Below are gap between filled and empty levels, defect formation energy and maximum shift of a host atom for 14 point defects in crystals that contain zirconium. They come from calculations with r2SCAN+rVV10, carried out in the unnamed plane-wave code.

| crystal | crystal structure | defect | gap between filled and empty levels (eV) | defect formation energy (eV) | max. shift of a host atom (Å) |
|---|---|---|---|---|---|
| Zr2HfTiO8 | I-42m | Ti-on-Zr antisite, cell of 48 atoms | 3.558 | 1.5 | 0.168 |
| ZrTi2Pb3O9 | Cm | Zr-on-Pb antisite (5-fold site), cell of 30 atoms | 0.000 | -2.1 | 0.622 |
| ZrVF6 | Fm-3m | Zr-on-V antisite, cell of 32 atoms | 0.000 | 1.1 | 0.075 |
| ZrSnS4 | P2/m | Sn-on-S antisite (next to 2 Sn and 1 Zr), cell of 24 atoms | 0.021 | 1.4 | 0.562 |
| ZrTiPb2O6 | P4mm | Pb vacancy, cell of 29 atoms | 1.052 | 4.7 | 0.680 |
| ZrHf2Si4SnO16 | Immm | Hf-on-Si antisite (site 2 of 2), cell of 24 atoms | 3.113 | -2.5 | 0.392 |
| Zr4Te3Se3S2 | P3m1 | Se vacancy (site 3 of 3), cell of 47 atoms | 0.000 | 2.6 | 0.700 |
| Ba2ZrTiO6 | P4mm | Cu interstitial, cell of 31 atoms | 0.000 | 4.9 | 0.462 |
| ZrO2 | P4_2/nmc | Zr vacancy, cell of 23 atoms | 1.008 | 5.7 | 0.289 |
| Zr3Ni3Sb4 | I-43d | Ni vacancy, cell of 39 atoms | 0.261 | 1.2 | 0.077 |
| Zr2TiSnN4Cl4 | Fmm2 | Zr interstitial, cell of 37 atoms | 0.795 | -1.0 | 1.009 |
| ZrPtTeS3 | P3m1 | Zr vacancy, cell of 23 atoms | 0.000 | 8.8 | 0.632 |
| ZrHfO4 | I4_1/a | Hf vacancy, cell of 23 atoms | 0.669 | 17.4 | 0.212 |
| ZrHfGe2O8 | I-4 | Li interstitial, cell of 25 atoms | 0.000 | 1.7 | 0.175 |

Gap between filled and empty levels and defect formation energy do not appear to be connected in any clear way here.